For 8 crystals that contain aluminium, the table reports the density and mean nearest-neighbour distance, computed at the PET-MAD-S 1.6 level in UPET. Mean atomic masses are derived from the formulas and do not depend on the calculations.

| crystal | structure | mean atomic mass (u) | density (g/cm³) | mean nearest-neighbour distance (Å) |
|---|---|---|---|---|
| Y3ScAl2N6 | Pmmm | 37 | 5.021 | 2.278 |
| Hf4AlGa | I422 | 135 | 11.299 | 2.788 |
| Al6CuIrMo | I4mm | 57 | 5.549 | 2.523 |
| Al2O3 | I4/mmm | 20 | 2.859 | 1.764 |
| Al5InSbAs3P2 | P1 | 55 | 3.802 | 2.448 |
| V2AlC | P6_3/mmc | 35 | 4.940 | 2.191 |
| AlW3Mo4 | P2 | 120 | 12.719 | 2.700 |
| ScAl2InN4 | Pmm2 | 34 | 4.734 | 1.967 |

Of the crystals listed, Hf4AlGa has the largest mean nearest-neighbour distance (2.788 Å) and Al2O3 the smallest (1.764 Å). Without exception, ranking the crystals by the mean atomic mass reproduces their ranking by the mean nearest-neighbour distance.